Computed band gaps of some crystals of space group I-4 that contain tellurium

The table below lists the band gaps of 9 crystals of space group I-4 that contain tellurium, as calculated with PBE in GPAW 26.7.0. All structures had first been relaxed with PBEsol, and the calculations were then done on them. The mean atomic mass follows from the formula of each crystal and is not among the calculated results.

```
crystal     mean atomic mass (u)  band gap (eV)
Li2AlInTe4                  83.3           1.83
AlGaCdTe4                  102.8           1.44
MgAg2SiTe4                  97.3           0.88
ZnCu2SiTe4                  91.4           0.45
GaInCu2Te4                 102.8           0.28
CdGePbTe4                  128.9           0.22
Cu2SnPbTe4                 120.4           0.00
BeTe4S                      91.9           0.00
CaMgTe2Se8                  79.3           0.00
```

In this table, band gap and mean atomic mass show no clear relation to each other. Calculations with PBE generally underestimate band gaps compared with measurement.